With PBE in SIESTA, the maximum atomic spin moment and Fermi velocity were calculated for 8 crystals that contain manganese. The table collects the results. All structures were first relaxed with LDA, and these relaxed structures were used here. The column for mean atomic mass comes straight from the formula of each crystal, not from the calculations.

```
crystal            mean atomic mass (u)  max. spin moment of an atom (μB)  mean Fermi velocity (×10⁵ m/s)
MnCrGa2 (Heusler)                    62                             2.324                             3.6
MnCo2Si (Heusler)                    50                             2.825                             5.4
TaMnAlRu (F-43m)                     91                             0.847                             2.3
TaMnAlPt (F-43m)                    114                             0.679                             2.5
Mn2CoPd (Pmmm)                       69                             2.599                             2.5
Mn2CoRu (Pmmm)                       67                             2.172                             2.6
Mn2FeCo (Pmmm)                       56                             2.316                             2.2
MnIr (P4/mmm)                       124                             1.253                             5.2
```

Across the table, a smaller maximum atomic spin moment is mostly found in crystals whose mean atomic mass is higher. Not every pair follows this. Mn2CoPd has a higher mean atomic mass than Mn2FeCo, 69 u against 56 u, yet its maximum atomic spin moment is larger: 2.599 μB against 2.316 μB. Averaged over the 4 crystals that contain cobalt, the maximum atomic spin moment is 2.478 μB, against 1.276 μB for the rest.